### Elastic constant C44 and transverse speed of sound of crystals of space group Im-3m

Computed with MACE-MPA-0 (MACE): elastic constant C44 and transverse speed of sound for 16 crystals of space group Im-3m.

| crystal | C44 (GPa) | transverse speed of sound (km/s) |
|---|---|---|
| Ta3Mo5 | 64 | 2.68 |
| AgTe3 | 11 | 1.66 |
| Hf4Ni7Ge6 | 78 | 2.76 |
| Nb3W5 | 86 | 2.71 |
| Ti4Co7Si6 | 127 | 4.31 |
| Cs4GePb3Br12 | 5 | 1.43 |
| V7Cu | 53 | 2.75 |
| Ta4Co7Ge6 | 110 | 2.98 |
| Fe7W | 123 | 2.97 |
| Ca3Cu8 | 34 | 2.37 |
| V7Pt | 60 | 2.70 |
| Ca3Au8 | 17 | 0.96 |
| Ca3Cd8 | 22 | 1.64 |
| V7Rh | 51 | 2.89 |
| Fe4Co3Ni | 141 | 3.29 |
| CoW7 | 135 | 2.58 |

The transverse speed of sound and the elastic constant C44 tend to move together: higher transverse speed of sound, higher elastic constant C44. One exception is V7Rh. Its transverse speed of sound is higher than that of CoW7 (2.89 km/s vs 2.58 km/s), but its elastic constant C44 is lower (51 GPa vs 135 GPa). Ti4Co7Si6 tops the table in transverse speed of sound with 4.31 km/s, while Ca3Au8 sits at the bottom with 0.96 km/s. The transverse speed of sound averages 1.66 km/s over the 3 crystals that contain calcium and 2.75 km/s over the rest.